### Calculated mean nearest-neighbour distance and surface energy of films that contain germanium

The table lists the mean nearest-neighbour distance and surface energy of 9 films that contain germanium. All values were calculated with PET-OMAD-S in UPET.

| crystal | crystal structure | film | mean nearest-neighbour distance (Å) | surface energy (J/m²) |
|---|---|---|---|---|
| NbIrGe(001) | Pnma | 7.5 Å | 2.5103 | 2.44 |
| CoNiGe2(010) | Pmc2_1 | 11.7 Å | 2.3049 | 2.12 |
| GeSiC2(11-20) | R3m | 9.5 Å | 1.7075 | 2.07 |
| Hf2Ge(101) | I4/mcm | 8.2 Å | 2.7410 | 2.02 |
| PtRuSiGe(001) | P2_1 | 9.9 Å | 2.3920 | 1.80 |
| CdGeN2(11-20) | P3m1 | 9.8 Å | 1.9078 | 0.61 |
| GePb(110) | zinc blende | 6.8 Å | 2.7721 | 0.55 |
| Ca2Ge2Te3Se3(010) | Cm | 4.8 Å | 2.6266 | 0.26 |
| GeSnPb3C3(11-20) | P3m1 | 5.9 Å | 2.1225 | 0.24 |

Plotted against the mean nearest-neighbour distance, the surface energy shows no clear pattern. The mean nearest-neighbour distance is largest for GePb(110) and smallest for GeSiC2(11-20). The two values are 2.7721 Å and 1.7075 Å.